Calculated defect formation energy and outward shift of the neighbours for point defects in crystals that contain selenium

Below, the defect formation energy and outward shift of the neighbours are listed for 7 point defects in crystals that contain selenium. These values were obtained from calculations with PBE+D3(BJ) in VASP 6.6.1.

```
crystal     crystal structure                                                                         defect  defect formation energy (eV)  mean outward shift of neighbours (Å)
ZrHfSe4                 P-3m1                                                   Zr vacancy, cell of 35 atoms                         7.391                                -0.127
WMoSe4                  P-6m2  Se-on-Mo antisite, −1.2% biaxial strain in the (0001) plane, cell of 24 atoms                         5.327                                 0.185
ZrHfSe2S2               P-3m1                                                    S vacancy, cell of 23 atoms                         3.989                                 0.082
ZrSeS                   P-6m2                                                   Se vacancy, cell of 23 atoms                         2.156                                 0.232
PtSnSe2S2               P-3m1                                                    S vacancy, cell of 23 atoms                         1.776                                -0.087
Sb4Te3Se3                  Pm                    Se-on-Sb antisite (next to 4 Se and 2 Te), cell of 40 atoms                         1.078                                 0.039
TaNbTe2Se2              P-6m2                                            Te-on-Se antisite, cell of 24 atoms                         0.597                                 0.108
```

The outward shift of the neighbours ranges from -0.127 Å for the Zr vacancy in ZrHfSe4 to 0.232 Å for the Se vacancy in ZrSeS. No clear tendency is found when the defect formation energy is compared with the outward shift of the neighbours in this set.